For 8 crystals of space group P4/mmm, mean nearest-neighbour distance and density were calculated with rSCAN, using VASP 6.6.1. The table gives the results. No calculation went into the mean atomic mass. It is taken from the formula.

| crystal | mean nearest-neighbour distance (Å) | density (g/cm³) | mean atomic mass (u) |
|---|---|---|---|
| AuPt | 2.82 | 19.88 | 196.0 |
| NiIr | 2.58 | 16.75 | 125.5 |
| TaPbNO2 | 2.19 | 10.81 | 86.8 |
| CoTc | 2.54 | 10.85 | 78.0 |
| ZrNb2Pb3O9 | 2.21 | 8.38 | 69.5 |
| NbPbNO2 | 2.19 | 8.61 | 69.2 |
| VPbNO2 | 2.09 | 8.76 | 60.8 |
| NbO2F | 1.95 | 3.95 | 36.0 |

AuPt has the largest mean nearest-neighbour distance in the table, 2.82 Å. NbO2F has the smallest, 1.95 Å. Crystals with a higher mean atomic mass mostly have a larger mean nearest-neighbour distance as well. The tendency does not always hold. For TaPbNO2, the mean atomic mass is higher than for ZrNb2Pb3O9 (86.8 u against 69.5 u), and still its mean nearest-neighbour distance is smaller (2.19 Å against 2.21 Å).